For 10 crystals of two elements, the volume per atom, formation energy and density were calculated with PET-OMAD-S using UPET, and the results are given in the following table.

```
crystal             volume per atom (Å³)  formation energy (eV/atom)  density (g/cm³)
CaCl2 (Pnnm)                        27.7                       −2.45            2.221
LaPt (Cmcm)                         24.7                       −1.17           11.244
CdS (zinc blende)                   24.7                       −0.63            4.848
Al4Pt (Ccce)                        17.3                       −0.37            5.806
Pt3W (I4/mmm)                       15.0                       −0.26           21.335
ScCu (Cmcm)                         17.0                       −0.24            5.290
LiLa3 (Cu3Au type)                  30.8                        0.00            5.707
AgAu2 (P6_3/mmc)                    17.1                        0.05           16.237
Si5C3 (C2/c)                        12.6                        0.11            2.904
AlIn (Imma)                         21.2                        0.17            5.559
```

Of the crystals in the table, Pt3W had the highest density, at 21.335 g/cm³, and CaCl2 the lowest, at 2.221 g/cm³. The values did not reveal any clear connection between the density and the volume per atom. Density follows from two quantities: the mean atomic mass and the volume per atom. Dividing the first (in u) by the second (in Å³) and multiplying by 1.6605 yielded g/cm³. Averaged over the 3 crystals that contain platinum, the density was 12.795 g/cm³, and over the remaining ones 6.109 g/cm³.